**The mean nearest-neighbour distance, interlayer binding energy and density of states near the Fermi level of sheets that contain sulfur**

Calculations with PBE+D3(BJ), run in VASP 6.6.1, supply the mean nearest-neighbour distance, interlayer binding energy and density of states near the Fermi level of the 7 sheets that contain sulfur in the table.

```
crystal                          form  mean nearest-neighbour distance (Å)  binding energy of the two layers (J/m²)  DOS within 0.2 eV of the Fermi level (states/eV per atom)
HfTeS         turned 180°, Te over Hf                               2.6495                                    0.379                                                       0.22
TiSeS          turned 180°, Se over S                               2.4516                                    0.353                                                       0.24
VS2      turned 180°, S over a hollow                               2.3407                                    0.579                                                       0.41
Pt2TeS         turned 180°, S over Te                               2.4701                                    0.633                                                       0.47
TaS2           turned 180°, S over Ta                               2.4687                                    0.502                                                       0.75
TaTeS             parallel, S over Ta                               2.5772                                    0.598                                                       0.75
TaSeS          turned 180°, Se over S                               2.5116                                    0.378                                                       0.79
```

At the top of the range in density of states near the Fermi level stands TaSeS with 0.79 states/eV per atom. At the bottom stands HfTeS with 0.22 states/eV per atom. The density of states near the Fermi level and the interlayer binding energy show no clear relation in this table. Of the crystals in the table, 3 contain tantalum. Their mean density of states near the Fermi level is 0.76 states/eV per atom, against 0.33 states/eV per atom for the remainder.